### Computed values of surface energy and mean nearest-neighbour distance for films with (11-20) faces that contain selenium

Listed below are the surface energy and mean nearest-neighbour distance of 12 films with (11-20) faces that contain selenium. None of the values is taken from experiment: each was calculated with PET-MAD-S 1.6+D3(BJ), with UPET 0.3.1 used for the runs.

```
crystal             crystal structure    film  surface energy (J/m²)  mean nearest-neighbour distance (Å)
Hg2TeSe(11-20)                    R3m   6.9 Å                  0.316                               2.6762
CdSe(11-20)                  wurtzite   4.3 Å                  0.402                               2.5770
Cd3TeSeS(11-20)                  P3m1   8.8 Å                  0.410                               2.5756
ZnHgTeSe(11-20)                   R3m   6.4 Å                  0.329                               2.5393
Cd2SeS(11-20)                    P3m1   6.4 Å                  0.511                               2.5122
Zn5Te3Se2(11-20)                  R3m   4.2 Å                  0.414                               2.4724
Zn2TeSe(11-20)                    R3m   8.4 Å                  0.485                               2.4517
Zn4CdSe5(11-20)                   R3m   6.1 Å                  0.571                               2.4164
Zn2Cd3Se2S3(11-20)                R3m   8.1 Å                  0.510                               2.3996
ZnCd2SeS2(11-20)                 P3m1   4.1 Å                  0.488                               2.3741
MgZn4SeS4(11-20)                  R3m   5.9 Å                  0.660                               2.2978
BeSe(11-20)                  wurtzite  14.6 Å                  0.664                               2.1927
```

The surface energy and the mean nearest-neighbour distance are seen to move in opposite directions in most cases, so that crystals with a higher surface energy tend to show a smaller mean nearest-neighbour distance. An exception to this is found in Cd2SeS(11-20) and Zn2TeSe(11-20). The surface energy of Cd2SeS(11-20) is higher (0.511 J/m² against 0.485 J/m²), yet its mean nearest-neighbour distance is larger, at 2.5122 Å compared with 2.4517 Å. Likewise, the tendency is not followed by Zn4CdSe5(11-20) and ZnCd2SeS2(11-20). For Zn4CdSe5(11-20), a surface energy of 0.571 J/m² is found, against 0.488 J/m² for ZnCd2SeS2(11-20), while the mean nearest-neighbour distance of Zn4CdSe5(11-20) (2.4164 Å) is larger than that of ZnCd2SeS2(11-20) (2.3741 Å). The surface energy ranges from 0.316 J/m² for Hg2TeSe(11-20) to 0.664 J/m² for BeSe(11-20).